A table of elastic constant C11 and mean nearest-neighbour distance for crystals of space group P6_3/mmc

In this example, UPET and PET-OMAD-S were used to calculate the elastic constant C11 and mean nearest-neighbour distance for 15 crystals of space group P6_3/mmc, and the results are collected in the table below.

```
crystal   C11 (GPa)  mean nearest-neighbour distance (Å)
CsNa2           7.4                                4.039
BaHgAs         47.2                                3.049
BaLiAs         73.8                                2.910
Ag3Pt         204.2                                2.817
Pt2Sb3        152.4                                2.771
MgAlAu2       175.8                                2.688
Sn2CS         147.5                                2.532
MgGa2P2       133.1                                2.461
Hf4AlN3       331.9                                2.319
Ti3SiB2       193.3                                2.278
V4InC3        368.8                                2.130
LiNbO2        426.9                                2.109
ScInO3        260.8                                2.080
Ta2Al3C4      410.4                                2.051
MoN2          480.6                                1.603
```

As a general pattern, the mean nearest-neighbour distance tends to be smaller where the elastic constant C11 is higher. Some crystals may not follow it. Looking closely, Ag3Pt and MgGa2P2 do not fit the pattern. The elastic constant C11 is 204.2 GPa for Ag3Pt and 133.1 GPa for MgGa2P2, while the mean nearest-neighbour distance is 2.817 Å for Ag3Pt and 2.461 Å for MgGa2P2, so the mean nearest-neighbour distance of Ag3Pt is larger. Looking down the column, CsNa2 has the largest mean nearest-neighbour distance in the table (4.039 Å), while MoN2 has the smallest (1.603 Å).